The table below lists the formation energy, effective electron mass and effective hole mass of 7 crystals that contain germanium, calculated with r2SCAN in VASP.

| crystal | structure | formation energy (eV/atom) | electron mass (mₑ) | hole mass (mₑ) |
|---|---|---|---|---|
| GeSnTeSe | P4mm | −0.2080 | 0.2 | 0.1 |
| MgGeSb2 | I-42d | −0.1340 | 0.1 | 0.1 |
| MgGeSbAs | P-4 | −0.2299 | 0.1 | 0.2 |
| Y2GeTe4 | I-4m2 | −1.1260 | 0.2 | 0.4 |
| Ti2SiGeO8 | C2/m | −2.8379 | 0.7 | 1.7 |
| SrGeTeS6 | P-31c | −0.4663 | 0.6 | 1.8 |
| ZrGeO4 | P-42_1m | −2.7074 | 0.8 | 2.0 |

Start with the extremes: the formation energy is highest for MgGeSb2, at −0.1340 eV/atom, and lowest for Ti2SiGeO8, at −2.8379 eV/atom. In most cases a crystal with a higher formation energy than another has a smaller effective electron mass. An exception is GeSnTeSe: its formation energy is higher than that of MgGeSbAs (−0.2080 eV/atom against −0.2299 eV/atom), yet its effective electron mass is larger (0.2 mₑ against 0.1 mₑ).